# Mean nearest-neighbour distance and formation energy for a set of crystals of space group P6_3mc

Using GPAW 26.7.0 with PBE+D3(BJ), we calculated the mean nearest-neighbour distance and formation energy of 7 crystals of space group P6_3mc. The results are tabulated here. Mean atomic mass is derived from composition, not from the calculations.

| crystal | mean nearest-neighbour distance (Å) | formation energy (eV/atom) | mean atomic mass (u) |
|---|---|---|---|
| SnTe2 | 2.9935 | -0.14 | 124.64 |
| GaInBiI | 2.8322 | -0.13 | 130.11 |
| GaInBiBr | 2.7726 | -0.25 | 118.36 |
| GaInBiCl | 2.7346 | -0.31 | 107.24 |
| GaInBiF | 2.6205 | -0.55 | 103.13 |
| TaSeS | 2.5089 | -1.00 | 97.33 |
| VPBr | 2.4181 | -0.43 | 53.94 |

We find the lowest formation energy for TaSeS, -1.00 eV/atom, and the highest for GaInBiI, -0.13 eV/atom. Where the formation energy is higher, the mean atomic mass is usually higher too. This does not hold for VPBr and GaInBiF: VPBr has the higher formation energy (-0.43 eV/atom against -0.55 eV/atom), but its mean atomic mass is lower (53.94 u against 103.13 u).